# Results for formation energy, lattice parameter c and mean nearest-neighbour distance of crystals of the CdI2 type

Below, 14 crystals of the CdI2 type are listed together with their formation energy, lattice parameter c and mean nearest-neighbour distance, which were obtained from SevenNet-0 calculations in SevenNet.

| crystal | formation energy (eV/atom) | c (Å) | mean nearest-neighbour distance (Å) |
|---|---|---|---|
| Li2F | −1.8183 | 5.23 | 2.073 |
| Ti2N | −1.3672 | 4.69 | 2.083 |
| Ti2O | −1.8538 | 4.81 | 2.162 |
| Hf2O | −1.8831 | 5.19 | 2.295 |
| Al2Co | −0.2799 | 5.90 | 2.438 |
| Al2Ni | −0.3548 | 5.93 | 2.476 |
| Co2Rh | 0.0574 | 6.12 | 2.480 |
| CoCu2 | 0.0878 | 6.29 | 2.497 |
| Ag2F | −0.6967 | 5.80 | 2.510 |
| Ti2Se | −0.7193 | 5.64 | 2.572 |
| Al2Ru | −0.4558 | 6.35 | 2.605 |
| IrTe2 | −0.3145 | 5.38 | 2.681 |
| PdTe2 | −0.3745 | 5.16 | 2.732 |
| AgAu2 | −0.0354 | 7.29 | 2.930 |

A tendency is seen for the lattice parameter c to rise with the formation energy: a higher formation energy mostly goes with a larger lattice parameter c. Against the trend, a higher formation energy is found for Al2Co than for Al2Ru (−0.2799 eV/atom and −0.4558 eV/atom), whereas the lattice parameter c of Al2Co is smaller: 5.90 Å, compared with 6.35 Å. A further exception is found for Ti2N and Hf2O: the formation energy of Ti2N is higher (−1.3672 eV/atom against −1.8831 eV/atom), yet its lattice parameter c is smaller (4.69 Å against 5.19 Å). Averaged over the 3 crystals that contain titanium, the lattice parameter c is 5.05 Å, while the remaining crystals average 5.88 Å.